# Computed values of band gaps: crystals of 5 elements

Calculations with PBE0@PBE in GPAW gave the band gaps shown here for 12 crystals of 5 elements. All structures had been relaxed with PBEsol before these calculations. Mean atomic masses are taken from the formulas, not from the calculations.

<table>
<tr><th>crystal</th><th>band gap (eV)</th><th>mean atomic mass (u)</th></tr>
<tr><td>AlGaInSb2P (C222_1)</td><td>1.4</td><td>81.0</td></tr>
<tr><td>KLiTaNbSe6 (R3)</td><td>1.8</td><td>79.4</td></tr>
<tr><td>BaNaZrBiO6 (F-43m)</td><td>3.8</td><td>55.7</td></tr>
<tr><td>KLiTaNbS6 (R3)</td><td>1.9</td><td>51.2</td></tr>
<tr><td>Al3Ga2InAs2P4 (Cm)</td><td>2.7</td><td>50.7</td></tr>
<tr><td>Ba2SrAl3Si3H3 (R3)</td><td>1.7</td><td>44.2</td></tr>
<tr><td>MgGa3InCdO8 (R3m)</td><td>4.2</td><td>42.0</td></tr>
<tr><td>KLiTaNbO6 (R3)</td><td>5.2</td><td>41.6</td></tr>
<tr><td>BaAlGaO3F2 (P-62c)</td><td>6.8</td><td>40.0</td></tr>
<tr><td>KCaNbSnO6 (F-43m)</td><td>6.2</td><td>38.7</td></tr>
<tr><td>KPH2SO3 (Cm)</td><td>6.8</td><td>19.0</td></tr>
<tr><td>NaAlH2CO5 (Imma)</td><td>7.9</td><td>14.4</td></tr>
</table>

Where the band gap is larger, the mean atomic mass is mostly lower. The tendency does not hold in every case. Compare BaNaZrBiO6 and Ba2SrAl3Si3H3: the former has the larger band gap (3.8 eV against 1.7 eV), but its mean atomic mass is higher (55.7 u against 44.2 u). The values KLiTaNbO6 5.2 eV, KLiTaNbS6 1.9 eV, KLiTaNbSe6 1.8 eV show a fall in band gap with each step down the group. The band gap is largest for NaAlH2CO5 (7.9 eV) and smallest for AlGaInSb2P (1.4 eV). Averaged over the 7 crystals that contain oxygen, the band gap is 5.8 eV. Over the others it is 1.9 eV.